Using WC in Quantum ESPRESSO, we calculated the volume per atom, Fermi velocity and density of states near the Fermi level of 16 crystals that contain aluminium, which the table below summarizes. The mean atomic mass is not a calculated result but follows directly from the chemical formula.

<table>
<tr><th>crystal</th><th>volume per atom (Å³)</th><th>mean atomic mass (u)</th><th>mean Fermi velocity (×10⁵ m/s)</th><th>DOS within 0.2 eV of the Fermi level (states/eV per atom)</th></tr>
<tr><td>LiAl (Fd-3m)</td><td>15.8</td><td>17</td><td>5.52</td><td>0.173</td></tr>
<tr><td>AlGaSbN (P3m1)</td><td>18.0</td><td>58</td><td>8.89</td><td>0.232</td></tr>
<tr><td>ScAl3 (Cu3Au type)</td><td>16.9</td><td>31</td><td>7.52</td><td>0.316</td></tr>
<tr><td>AlNi (CsCl type)</td><td>11.7</td><td>43</td><td>7.05</td><td>0.412</td></tr>
<tr><td>AlCo (CsCl type)</td><td>11.2</td><td>43</td><td>3.17</td><td>0.419</td></tr>
<tr><td>GaAlAs2 (P4/mmm)</td><td>18.5</td><td>62</td><td>7.02</td><td>0.500</td></tr>
<tr><td>Al2SbAs (P4/mmm)</td><td>20.9</td><td>63</td><td>6.34</td><td>0.523</td></tr>
<tr><td>TiAl3 (Cmmm)</td><td>15.9</td><td>32</td><td>4.51</td><td>0.540</td></tr>
<tr><td>AlSb (rock salt)</td><td>23.1</td><td>74</td><td>8.92</td><td>0.571</td></tr>
<tr><td>YAl3 (Fm-3m)</td><td>19.5</td><td>42</td><td>7.37</td><td>0.595</td></tr>
<tr><td>AlCoNiIr (F-43m)</td><td>12.1</td><td>84</td><td>2.53</td><td>0.774</td></tr>
<tr><td>AlFe2W (Heusler)</td><td>12.2</td><td>81</td><td>1.89</td><td>0.814</td></tr>
<tr><td>CrAlFe2 (Heusler)</td><td>11.0</td><td>48</td><td>1.21</td><td>1.056</td></tr>
<tr><td>AlFe (CsCl type)</td><td>11.5</td><td>41</td><td>3.20</td><td>1.062</td></tr>
<tr><td>TiAl (CsCl type)</td><td>15.8</td><td>37</td><td>2.76</td><td>1.164</td></tr>
<tr><td>AlMo2 (fluorite)</td><td>17.2</td><td>73</td><td>3.45</td><td>1.228</td></tr>
</table>

Values of the Fermi velocity lie between 1.21 ×10⁵ m/s, for CrAlFe2, and 8.92 ×10⁵ m/s, for AlSb. Crystals with a larger volume per atom tend to have a higher Fermi velocity as well. Compared with AlNi, AlMo2 has a larger volume per atom (17.2 Å³ against 11.7 Å³) but a lower Fermi velocity (3.45 ×10⁵ m/s against 7.05 ×10⁵ m/s), contrary to the trend. A further exception involves Al2SbAs and ScAl3: Al2SbAs has the larger volume per atom (20.9 Å³ against 16.9 Å³ for ScAl3), while its Fermi velocity (6.34 ×10⁵ m/s) is lower than that of ScAl3 (7.52 ×10⁵ m/s). The 3 crystals that contain iron have a mean Fermi velocity of 2.10 ×10⁵ m/s, compared with 5.77 ×10⁵ m/s for the others. The volume per atom of ScAl3 (16.9 Å³) is close to that of AlMo2 (17.2 Å³), whereas their Fermi velocity differs clearly, 7.52 ×10⁵ m/s compared with 3.45 ×10⁵ m/s.